This entry records band gap, surface energy and mean nearest-neighbour distance of 9 films that contain sulfur. The values were calculated with r2SCAN, using VASP.

```
crystal         crystal structure    film  band gap (eV)  surface energy (J/m²)  mean nearest-neighbour distance (Å)
K2S(111)             antifluorite   4.2 Å            2.4                    0.2                                3.208
GaCuS2(110)                 I-42d  11.3 Å            1.7                    0.5                                2.251
ReTeS(001)                  F-43m  15.0 Å            0.0                    0.6                                2.475
ReMoTe2S2(110)               Imm2  10.0 Å            0.2                    0.5                                2.465
NaCrS2(11-20)                R-3m   3.5 Å            0.0                    0.7                                2.397
CdS(10-10)               wurtzite  14.3 Å            1.8                    0.4                                2.503
CuAgS(010)                   Pnma   7.9 Å            1.8                    0.3                                2.268
CaSO4(001)                   Cmcm   7.0 Å            6.3                    0.4                                1.612
ZrSiS(100)                 P4/nmm  16.0 Å            0.0                    1.7                                2.577
```

In surface energy, the table spanned 0.2 J/m² (K2S(111)) to 1.7 J/m² (ZrSiS(100)). A tendency showed between surface energy and band gap: as one rose, the other mostly fell. CaSO4(001) and CuAgS(010) did not fit the tendency. CaSO4(001) had the higher surface energy, 0.4 J/m² against 0.3 J/m², and still the larger band gap, 6.3 eV against 1.8 eV.